The table below covers 10 films that contain hafnium and gives the electron affinity, ionisation energy and band gap of each. PBE calculations in GPAW supply every value.

```
crystal          crystal structure                    film  electron affinity (eV)  ionisation energy (eV)  band gap (eV)
HfTiO4(100)                  I-4m2                   7.8 Å                     3.9                   6.852            3.0
HfSiO4(110)               I4_1/amd                  11.7 Å                     3.4                   7.871            4.5
Sr2HfO4(010)                  Pbam                   5.2 Å                     1.6                   4.034            2.4
BaSrZrHfO6(100)                I-4                  11.7 Å                     2.1                   5.745            3.6
MgHfN2(110)                  I-42d                   3.4 Å                     2.7                   3.925            1.2
Zr3Hf2O10(100)                   –  9 Å, Hf at the surface                     2.0                   5.088            3.1
BaHfBiSb(11-20)                R3m                   4.4 Å                     3.1                   3.948            0.8
Hf3W2O10(001)                    –   8 Å, W at the surface                     3.5                   3.897            0.3
HfSnS4(110)                 I4_1/a                   4.4 Å                     4.7                   5.954            1.3
HfO2(100)                   Pca2_1                   5.3 Å                     3.2                   7.243            4.1
```

The ionisation energy ranges from 3.897 eV for Hf3W2O10(001) to 7.871 eV for HfSiO4(110). The band gap and the ionisation energy tend to rise together: a larger band gap usually comes with a higher ionisation energy. Compare BaSrZrHfO6(100) with HfTiO4(100): BaSrZrHfO6(100) has a larger band gap (3.6 eV against 3.0 eV), and still its ionisation energy is lower (5.745 eV against 6.852 eV).